Calculated band gap and volume per atom for 10 crystals of space group P3m1 are tabulated here. Method: WC, program: ABINIT 10.8.3.

| crystal | band gap (eV) | volume per atom (Å³) |
|---|---|---|
| Si5Sn | 0.0 | 22.16 |
| AlGa2SbAs2 | 0.0 | 24.83 |
| GaIn3N4 | 0.0 | 14.53 |
| Al2SbAs | 0.3 | 25.92 |
| LiInTe2 | 0.4 | 29.23 |
| Si5Ge | 0.4 | 20.42 |
| InBN2 | 0.8 | 10.44 |
| ScBN2 | 2.0 | 9.99 |
| GaAlN2 | 2.8 | 10.95 |
| GaBN2 | 3.3 | 8.59 |

The band gap tends to fall as the volume per atom rises, with some exceptions. Not every pair follows this. For LiInTe2 the volume per atom is 29.23 Å³, for GaIn3N4 it is 14.53 Å³, yet the band gap of LiInTe2, at 0.4 eV, is larger than the 0.0 eV of GaIn3N4. A further exception: Al2SbAs has the larger volume per atom (25.92 Å³ against 22.16 Å³), yet its band gap is larger than that of Si5Sn (0.3 eV against 0.0 eV). Of the entries, 5 contain nitrogen. Their band gap averages 1.8 eV, that of the others 0.2 eV.